### Point defects in crystals that contain selenium: distance to the site's neighbours, maximum gap near the Fermi level, substitution energy and change in volume per atom

This page collects distance to the site's neighbours, maximum gap near the Fermi level, substitution energy and change in volume per atom for 6 point defects in crystals that contain selenium. All values come from rev-vdW-DF2 calculations in VASP.

```
crystal   crystal structure                      defect  mean distance to neighbours (Å)  max. gap near the Fermi level (eV)  substitution energy (eV)  change in volume (%)
WSe2               P6_3/mmc  Cl-doped, cell of 24 atoms                             2.51                                0.27                     0.804                  -0.6
W4SeS7                 P3m1  Cl-doped, cell of 36 atoms                             2.54                                0.30                     1.573                   0.0
WMoTe3Se              P-3m1  Bi-doped, cell of 36 atoms                             2.88                                0.38                     1.444                   0.0
Sn2SeS3                P3m1  Al-doped, cell of 24 atoms                             2.48                                0.43                    -0.681                  -4.4
WTeSe                 P-6m2  In-doped, cell of 24 atoms                             2.73                                0.46                     3.132                   3.6
WMo3Se8                Pmm2  Ta-doped, cell of 24 atoms                             2.57                                0.71                    -0.286                   0.4
```

Most crystals that have a larger distance to the site's neighbours also show a larger change in volume per atom. The tendency does not hold for Bi-doped WMoTe3Se and Ta-doped WMo3Se8. With 2.88 Å against 2.57 Å, Bi-doped WMoTe3Se has the larger distance to the site's neighbours, yet its change in volume per atom (0.0 %) is smaller than that of Ta-doped WMo3Se8 (0.4 %). At the top of the range for change in volume per atom stands In-doped WTeSe with 3.6 %. At the bottom stands Al-doped Sn2SeS3 with -4.4 %. The defects are neutral, and their energies refer to atoms exchanged with the pure elements.